Crystals that contain niobium and their calculated net spin moment per atom, density of states near the Fermi level and degree of spin polarisation near the Fermi level

Calculated values of the net spin moment per atom, density of states near the Fermi level and degree of spin polarisation near the Fermi level are reported here for 10 crystals that contain niobium. All calculations used PBEsol as implemented in VASP. Prior to these calculations, all structures were relaxed using PBE.

```
crystal             net moment per atom (μB)  DOS within 0.2 eV of the Fermi level (states/eV per atom)  degree of spin polarisation (%)
NbMnAs2 (P-3m1)                        0.725                                                      0.770                             25.2
NbCo2Ni (Pmm2)                         0.573                                                      0.922                             37.2
Sr2NbFeO6 (P4/mmm)                     0.381                                                      0.273                             41.7
NbRuO4 (Cmmm)                          0.156                                                      0.601                             42.1
NbCr3C4 (Pmmm)                         0.530                                                      0.841                             45.0
NaNbCrS4 (P2/m)                        0.355                                                      0.262                             59.8
TiNbO4 (I-4m2)                         0.109                                                      0.602                             69.1
TiNbAl2Co4 (R-3m)                      0.380                                                      0.489                             77.7
NbCu2BiO6 (R-3)                        0.200                                                      0.665                             81.1
TiNbO4 (P-4m2)                         0.151                                                      0.668                             85.5
```

- Of all entries, the net spin moment per atom is largest for NbMnAs2, at 0.725 μB, and smallest for TiNbO4 (I-4m2), at 0.109 μB.
- As a rule, though not without exception, the crystals with a larger net spin moment per atom show a lower degree of spin polarisation near the Fermi level.
- The tendency does not hold for TiNbAl2Co4 and NbRuO4. Although TiNbAl2Co4 has a larger net spin moment per atom (0.380 μB, against 0.156 μB for NbRuO4), its degree of spin polarisation near the Fermi level of 77.7 % is higher than the 42.1 % of NbRuO4.
- The 5 crystals that contain oxygen have a mean net spin moment per atom of 0.199 μB, compared with 0.513 μB for the rest.
- With net spin moment per atom values of 0.381 μB and 0.380 μB, Sr2NbFeO6 and TiNbAl2Co4 are close in this respect. Their degree of spin polarisation near the Fermi level, however, is 41.7 % and 77.7 % respectively.